Calculated bulk modulus and volume per atom of crystals of space group P4/mmm

For 8 crystals of space group P4/mmm, the bulk modulus and volume per atom were calculated with PET-OMAD-S using UPET 0.3.1. The results are tabulated below.

| crystal | bulk modulus (GPa) | volume per atom (Å³) |
|---|---|---|
| K4TeSe | 15.16 | 40.31 |
| La2GaBiBr3 | 43.14 | 32.42 |
| Ca2TeSe | 46.55 | 28.35 |
| CaPbSe2 | 47.80 | 27.06 |
| Ca6AsPCl6 | 43.37 | 25.81 |
| LaScAs2 | 63.90 | 24.93 |
| NaLiSc2Se4 | 61.27 | 20.36 |
| TiRu2Mo | 249.94 | 14.21 |

The volume per atom was largest for K4TeSe, with 40.31 Å³, and smallest for TiRu2Mo, with 14.21 Å³. Crystals with a higher bulk modulus mostly had a smaller volume per atom. An exception appeared between Ca2TeSe and Ca6AsPCl6. The bulk modulus was 46.55 GPa for Ca2TeSe and 43.37 GPa for Ca6AsPCl6, but the volume per atom was 28.35 Å³ and 25.81 Å³, so the volume per atom of Ca2TeSe was larger.